For 10 crystals of space group I4/mcm that contain indium we calculated the formation energy and band gap with r2SCAN, using VASP. The results are collected in the table below.

\begin{tabular}{lrr}
\hline
crystal & formation energy (eV/atom) & band gap (eV) \\
\hline
Th2In & -0.29 & 0.000 \\
InS & -0.58 & 0.430 \\
InSe & -0.56 & 0.227 \\
LiInSe2 & -0.87 & 1.803 \\
InTe & -0.39 & 0.188 \\
InAgSe2 & -0.34 & 0.212 \\
NaInTe2 & -0.75 & 1.010 \\
InTlS2 & -0.69 & 1.243 \\
In2Ag & -0.04 & 0.000 \\
InP & 0.23 & 0.000 \\
\hline
\end{tabular}

Take InS 0.430 eV, InSe 0.227 eV, InTe 0.188 eV. Here one element steps down its group each time, and the band gap goes down every time. In most rows, a larger band gap is paired with a lower formation energy. Treat this as a tendency, not a rule. When InAgSe2 and InTe are compared, the tendency is reversed: InAgSe2 has the larger band gap, 0.212 eV against 0.188 eV, yet its formation energy is higher, -0.34 eV/atom against -0.39 eV/atom.